The ionisation energy and effective hole mass shown below were not measured but calculated, with PBEsol in VASP, for 16 sheets that contain sulfur.

| crystal | ionisation energy (eV) | hole mass (mₑ) |
|---|---|---|
| SrBiS2F | 5.2 | 0.10 |
| Zr3HfSe6S2 | 5.6 | 0.17 |
| ZrHf2Ti2S10 | 6.1 | 0.19 |
| Zr8TeSe3S12 | 5.7 | 0.19 |
| HfPtSe2S2 | 5.4 | 0.19 |
| Zr2Hf3S10 | 6.3 | 0.24 |
| ZrHfTiSnS8 | 6.3 | 0.33 |
| Zr2TiSnS8 | 6.3 | 0.34 |
| HgSbS3 | 6.2 | 0.44 |
| ZrSnS4 | 6.5 | 0.45 |
| GeSnS4 | 6.5 | 0.45 |
| Sb2SeS2 | 5.2 | 0.63 |
| GeSnBi4S8 | 5.8 | 0.74 |
| Bi4Sb2Te3S6 | 5.5 | 0.93 |
| MoS3 | 6.1 | 1.30 |
| WTeS | 4.8 | 8.44 |

Reading down the column, we find that the effective hole mass is largest for WTeS, at 8.44 mₑ, and smallest for SrBiS2F, at 0.10 mₑ. If we compare the effective hole mass with the ionisation energy, no clear pattern appears in these data. Among the crystals listed, 3 contain tellurium. Their effective hole mass averages 3.19 mₑ, compared with 0.43 mₑ for the others.